Values of density and volume per atom for 9 crystals of the Cu3Au type. They were calculated in VASP with PBE. Unlike the other columns, the mean atomic mass is derived from the formula. PBE tends to overestimate volumes slightly. This makes the densities slightly too low.

\begin{tabular}{lrrr}
\hline
crystal & mean atomic mass (u) & density (g/cm³) & volume per atom (Å³) \\
\hline
Os3Mo & 166.66 & 18.9 & 14.7 \\
Os3N & 146.17 & 18.1 & 13.4 \\
BaW3 & 172.21 & 14.1 & 20.4 \\
Mo3Bi & 124.21 & 11.6 & 17.8 \\
Ni3Ge & 62.18 & 9.0 & 11.5 \\
MoSi3 & 45.05 & 5.4 & 13.9 \\
Ba3Lu & 146.74 & 4.8 & 51.1 \\
CoSi3 & 35.80 & 4.7 & 12.5 \\
Be3H & 7.01 & 1.6 & 7.4 \\
\hline
\end{tabular}

The largest volume per atom is that of Ba3Lu, at 51.1 Å³. The smallest volume per atom is that of Be3H, at 7.4 Å³. The mean atomic mass follows the volume per atom in most cases. A larger volume per atom tends to mean a higher mean atomic mass. Mo3Bi goes against this: its volume per atom is larger than that of Os3Mo (17.8 Å³ against 14.7 Å³), yet its mean atomic mass is lower (124.21 u against 166.66 u).